Calculated formation energy, density and mean nearest-neighbour distance of crystals of space group Cm

This memo covers 9 crystals of space group Cm. Their formation energy, density and mean nearest-neighbour distance were calculated with VASP using PBEsol, and the results are tabulated below. Mean atomic masses are taken from the formulae rather than from the calculations.

| crystal | formation energy (eV/atom) | density (g/cm³) | mean nearest-neighbour distance (Å) | mean atomic mass (u) |
|---|---|---|---|---|
| SiSn2Pb | 0.21 | 6.118 | 2.6779 | 118 |
| Si3Ge4Sn3 | 0.07 | 4.857 | 2.4597 | 73 |
| GeB12C2 | -0.03 | 3.127 | 1.6545 | 15 |
| GaB5As3N3 | -0.09 | 5.138 | 1.7267 | 33 |
| In3SbAs2 | -0.14 | 5.627 | 2.6653 | 103 |
| Ni5Pd3B4 | -0.21 | 8.788 | 2.0477 | 55 |
| Ga5InP6 | -0.35 | 4.295 | 2.3636 | 54 |
| Cd5PbTeSe3S2 | -0.47 | 5.628 | 2.6081 | 100 |
| GaAlP2 | -0.49 | 3.246 | 2.3594 | 40 |

In this table there is no clear relationship between formation energy and mean atomic mass. Of the crystals listed, SiSn2Pb has the highest formation energy (0.21 eV/atom) and GaAlP2 the lowest (-0.49 eV/atom). Splitting the table, the 3 crystals that contain gallium give a mean formation energy of -0.31 eV/atom and the others -0.10 eV/atom.